## Films that contain bismuth: electron affinity and minimum direct gap

Below are 6 films that contain bismuth. For each one, the table shows the electron affinity and minimum direct gap that come out of our PBE+D3(BJ) calculations in VASP 6.6.1. The structures we start from come out of an earlier relaxation with PBEsol, not with the method used here.

<table>
<tr><th>crystal</th><th>crystal structure</th><th>film</th><th>electron affinity (eV)</th><th>minimum direct gap (eV)</th></tr>
<tr><td>CdBiBrO2(010)</td><td>P2_1/m</td><td>8.4 Å</td><td>3.4</td><td>2.91</td></tr>
<tr><td>Bi2SO2(101)</td><td>I4/mmm</td><td>3.6 Å</td><td>3.3</td><td>2.27</td></tr>
<tr><td>Bi2O3(0001)</td><td>R-3c</td><td>9.2 Å</td><td>1.9</td><td>2.05</td></tr>
<tr><td>NaBiS2(11-20)</td><td>R-3m</td><td>12.0 Å</td><td>3.1</td><td>1.69</td></tr>
<tr><td>Al2BiAs(11-20)</td><td>R3m</td><td>4.2 Å</td><td>3.5</td><td>1.67</td></tr>
<tr><td>AgBiO2(010)</td><td>C2/m</td><td>8.8 Å</td><td>3.3</td><td>1.24</td></tr>
</table>

If we plot minimum direct gap against electron affinity for these crystals, we get no clear pattern. Of all these crystals, Bi2O3(0001) shows the smallest electron affinity at 1.9 eV, while Al2BiAs(11-20) reaches 3.5 eV, the largest electron affinity here.